## Electron mean free path at 300 K, basal-plane phonon-limited resistivity at 300 K, electron–phonon coupling constant and Debye temperature across crystals that contain boron

Here 10 crystals that contain boron appear with their electron mean free path at 300 K, basal-plane phonon-limited resistivity at 300 K, electron–phonon coupling constant and Debye temperature, each computed with r2SCAN using the unnamed code.

| crystal | structure | electron mean free path at 300 K (nm) | basal-plane phonon-limited resistivity at 300 K (μΩ cm) | electron–phonon coupling λ | elastic Debye temperature (K) |
|---|---|---|---|---|---|
| Ti2AlB | P6_3/mmc | 4 | 23.3 | 0.49 | 627 |
| WMoB | P3m1 | 9 | 14.5 | 0.35 | 518 |
| ZrHfSiB | P4/mmm | 11 | 11.8 | 0.37 | 406 |
| ZrB2 | P6/mmm | 47 | 4.9 | 0.13 | 942 |
| TiB2 | P6/mmm | 37 | 6.4 | 0.13 | 1231 |
| TaB2 | P6/mmm | 6 | 11.7 | 1.12 | 650 |
| NbB2 | P6/mmm | 7 | 9.8 | 0.80 | 872 |
| LuB2 | P6/mmm | 12 | 10.1 | 0.37 | 632 |
| Mo2BAs | P-6m2 | 6 | 28.9 | 0.42 | 550 |
| TiNbB | P3m1 | 4 | 28.2 | 0.38 | 472 |

The table shows a tendency for the Debye temperature to decrease as the basal-plane phonon-limited resistivity at 300 K increases. Compare Mo2BAs with ZrHfSiB: Mo2BAs has the higher basal-plane phonon-limited resistivity at 300 K (28.9 μΩ cm versus 11.8 μΩ cm) but the higher Debye temperature (550 K versus 406 K). ZrHfSiB shows the lowest Debye temperature, 406 K, and TiB2 the highest, 1231 K.